### Calculated maximum gap near the Fermi level and maximum atomic spin moment across point defects in crystals that contain oxygen

Below are 8 point defects in crystals that contain oxygen. For each one the table gives the maximum gap near the Fermi level and maximum atomic spin moment, as calculated with HSE06@PBE in GPAW 26.7.0. The geometries come from an earlier relaxation with PBEsol.

```
crystal  crystal structure                                                                       defect  max. gap near the Fermi level (eV)  max. spin moment of an atom (μB)
PdSeO4                C2/c                                                                       25% Ag                               1.719                              0.40
CdSeO3                Pnma                                                                       25% Sb                               2.398                              0.21
NaRhO2                R-3m  Rh-on-Na antisite, −3% biaxial strain in the (0001) plane, cell of 28 atoms                               2.667                              1.41
Si3GeO8                 C2                                   Si vacancy (site 1 of 2), cell of 23 atoms                               2.714                              0.56
LiTaO3                Cmcm                                                   Br-doped, cell of 30 atoms                               2.950                              0.30
Ga2O3                 C2/m                                                                      5.56% N                               3.177                              0.30
SiO2                P3_121                                                 Si vacancy, cell of 26 atoms                               3.722                              0.61
BPO4                   I-4                                                  P vacancy, cell of 29 atoms                               5.649                              0.12
```

For these crystals, maximum gap near the Fermi level and maximum atomic spin moment do not follow each other in any clear way. The table spans maximum gap near the Fermi level values from 1.719 eV for PdSeO4 with 25% Ag up to 5.649 eV for the P vacancy in BPO4. Despite nearly matching maximum gap near the Fermi level (2.667 eV for the Rh-on-Na antisite in NaRhO2, 2.714 eV for the Si vacancy in Si3GeO8), the two differ clearly in maximum atomic spin moment, with 1.41 μB and 0.56 μB.